The volume per atom and maximum atomic spin moment of crystals of space group Imm2

I used VASP with PBE+U to calculate the volume per atom and maximum atomic spin moment for 18 crystals of space group Imm2. The table gives the values I obtained. The mean atomic mass in the table is not a result of my calculations. It follows directly from the formula of each crystal.

| crystal | volume per atom (Å³) | max. spin moment of an atom (μB) | mean atomic mass (u) |
|---|---|---|---|
| Cr4FeCoO8 | 11.0 | 3.7 | 32.20 |
| Cr4CdNiO8 | 11.4 | 2.9 | 36.22 |
| GdFe5Ge7 | 14.8 | 6.9 | 72.68 |
| CsHfCoO4 | 21.5 | 3.0 | 62.05 |
| Nb2VFeO8 | 11.6 | 4.3 | 35.05 |
| Sr4V2CO9 | 14.3 | 1.9 | 38.02 |
| Cs2Fe2As2O7 | 21.4 | 4.2 | 49.18 |
| Ca3EuBi16 | 32.2 | 6.8 | 180.79 |
| SrCaCo4O8 | 13.7 | 2.9 | 35.10 |
| CsFeSnO4 | 21.6 | 4.2 | 53.07 |
| RbMnGaO4 | 18.4 | 3.1 | 39.16 |
| EuY2Pt3Ge3 | 20.3 | 6.7 | 125.88 |
| RbTiFeO4 | 19.8 | 4.2 | 36.17 |
| Cs2Ni2As2O7 | 20.3 | 2.0 | 49.62 |
| BaMnGa4O8 | 13.8 | 4.7 | 42.80 |
| RbHfNiO4 | 20.2 | 2.1 | 55.24 |
| Cr4CoNiO8 | 10.8 | 2.9 | 32.40 |
| KCrAlO4 | 17.0 | 2.0 | 26.01 |

Crystals with a larger volume per atom mostly have a higher mean atomic mass as well, though this is a tendency and not a strict rule. I noticed at least one case that does not fit. With 17.0 Å³, the volume per atom of KCrAlO4 is larger than the 11.4 Å³ of Cr4CdNiO8, but the mean atomic mass of KCrAlO4 is lower, at 26.01 u against 36.22 u. I found the largest volume per atom for Ca3EuBi16, at 32.2 Å³, while the smallest belongs to Cr4CoNiO8, at 10.8 Å³. The volume per atom is almost equal for EuY2Pt3Ge3 (20.3 Å³) and RbHfNiO4 (20.2 Å³). Their mean atomic mass, however, differs clearly: 125.88 u for EuY2Pt3Ge3 and 55.24 u for RbHfNiO4. For the 4 crystals that contain chromium, I got a mean volume per atom of 12.6 Å³, compared with 18.9 Å³ for all other crystals in the table.